This table lists the distance to the site's neighbours, change in volume per atom and density of states near the Fermi level of 12 point defects in crystals that contain barium. The values were calculated with PBE in CP2K.

| crystal | crystal structure | defect | mean distance to neighbours (Å) | change in volume (%) | DOS within 0.4 eV of the Fermi level (states/eV per atom) |
|---|---|---|---|---|---|
| BaSrNb2O6 | Fm-3m | N-doped, cell of 30 atoms | 1.9753 | 0.19 | 0.23 |
| Ba2MgReO6 | Fm-3m | 16.7% N | 2.0659 | 1.19 | 0.00 |
| Ba2TiTaO6 | P4/mmm | 16.7% N | 2.0846 | 3.17 | 0.00 |
| Ba2TaSnO6 | P4/mmm | 8.33% H | 2.2921 | 4.29 | 0.11 |
| BaRu2As2 | I4/mmm | 10% Si | 2.3535 | -0.57 | 0.42 |
| Ba3N | P6_3/mcm | 5.56% Ca | 2.4434 | -2.03 | 0.81 |
| BaAl2P2 | P6_3/mmc | 6.25% Ge | 2.5104 | 0.83 | 0.14 |
| BaGaCu2 | R-3m | 25% Ge | 2.5238 | -0.26 | 0.50 |
| BaAlGe | P-6m2 | Zn-doped, +2.25% biaxial strain in the (0001) plane, cell of 24 atoms | 2.5677 | -0.43 | 0.50 |
| Ba3Al2Si2 | Immm | 10% Ge | 2.6147 | 0.40 | 0.46 |
| BaPtP | P2_13 | 12.5% Te | 2.7759 | 3.80 | 0.41 |
| BaTi2As2O | P4/mmm | Y-doped, cell of 24 atoms | 3.7926 | -4.54 | 0.62 |

A mean density of states near the Fermi level of 0.19 states/eV per atom is found for the 5 crystals that contain oxygen. The remaining crystals give a mean of 0.46 states/eV per atom. When the change in volume per atom is larger, the density of states near the Fermi level is usually lower. Comparing BaGaCu2 with 25% Ge and BaRu2As2 with 10% Si shows an exception. The change in volume per atom is larger for BaGaCu2 with 25% Ge (-0.26 %) than for BaRu2As2 with 10% Si (-0.57 %). The density of states near the Fermi level, however, is higher for BaGaCu2 with 25% Ge (0.50 states/eV per atom) than for BaRu2As2 with 10% Si (0.42 states/eV per atom).